With VASP 6.6.1, the minimum direct gap and mean nearest-neighbour distance were computed at the GAM level for 9 crystals that contain magnesium, which are collected in the following table.

| crystal | minimum direct gap (eV) | mean nearest-neighbour distance (Å) |
|---|---|---|
| MgO2 (Pa-3) | 4.3 | 1.690 |
| MgPbP2 (I-42d) | 0.7 | 2.577 |
| MgSiP2 (I-42d) | 1.8 | 2.316 |
| BaMg2O3 (Immm) | 3.4 | 2.181 |
| SrMg2O3 (Immm) | 3.3 | 2.147 |
| Mg3AsN (Pm-3m) | 0.4 | 2.311 |
| Mg4Se3S (P-43m) | 2.7 | 2.536 |
| MgSiN2 (I-42d) | 4.0 | 1.841 |
| Mg6Se5S (C2/m) | 2.0 | 2.704 |

- Of all entries, MgO2 has the largest minimum direct gap, at 4.3 eV, and Mg3AsN the smallest, at 0.4 eV.
- Crystals with a larger mean nearest-neighbour distance tend to have a smaller minimum direct gap.
- An exception to this tendency is Mg6Se5S: its mean nearest-neighbour distance is larger than that of Mg3AsN (2.704 Å against 2.311 Å), yet its minimum direct gap is larger (2.0 eV against 0.4 eV).
- When the table is divided into the 3 crystals that contain oxygen and the rest, mean values of the minimum direct gap of 3.7 eV and 1.9 eV are found.